We use the unnamed code with r2SCAN to calculate the Poisson's ratio, longitudinal speed of sound and Debye temperature of 18 crystals that contain mercury. The table shows the results.

| crystal | Poisson's ratio | longitudinal speed of sound (km/s) | elastic Debye temperature (K) |
|---|---|---|---|
| Mg3HgO4 (P2/m) | 0.31 | 6.095 | 483.79 |
| MnHgO3 (cubic perovskite) | 0.31 | 5.811 | 462.25 |
| HgP4 (P2_1/c) | 0.29 | 3.855 | 250.22 |
| ZnCdHgO3 (C2/m) | 0.37 | 3.834 | 247.59 |
| Li2MgHg (P4/mmm) | 0.26 | 3.332 | 237.84 |
| Mg2HgSeS2 (Cm) | 0.36 | 4.262 | 231.85 |
| Zn2Hg2SeS3 (P3m1) | 0.35 | 3.804 | 216.00 |
| Cd5HgSeS5 (P31m) | 0.37 | 3.876 | 197.41 |
| Cd2HgS3 (P3m1) | 0.38 | 3.803 | 193.25 |
| ZnHgSe2 (Cm) | 0.35 | 3.475 | 190.68 |
| CdHg2S3 (P3m1) | 0.38 | 3.494 | 174.63 |
| HgZnTe2 (P-4m2) | 0.32 | 3.193 | 172.88 |
| CdHg4S5 (I-4m2) | 0.38 | 3.385 | 167.77 |
| CdHg3SeS3 (Amm2) | 0.38 | 3.314 | 163.52 |
| Cd3HgTe3S (R3m) | 0.34 | 3.139 | 160.73 |
| HgS (zinc blende) | 0.39 | 3.234 | 157.51 |
| Ag2HgSnTe3S (Cc) | 0.36 | 3.092 | 152.41 |
| Hg2TeSe (R3m) | 0.36 | 2.819 | 136.78 |

At 483.79 K, the Debye temperature of Mg3HgO4 is the highest Debye temperature in the table. The lowest Debye temperature belongs to Hg2TeSe, with 136.78 K. Most crystals follow one pattern here: the higher the Debye temperature, the higher the longitudinal speed of sound.

Compared with Cd2HgS3, Li2MgHg goes against the trend. It has a higher Debye temperature, 237.84 K instead of 193.25 K, and still its longitudinal speed of sound of 3.332 km/s is lower than the 3.803 km/s of Cd2HgS3. The mean Debye temperature is 397.88 K for the 3 crystals that contain oxygen, compared with 186.90 K for the rest of the table.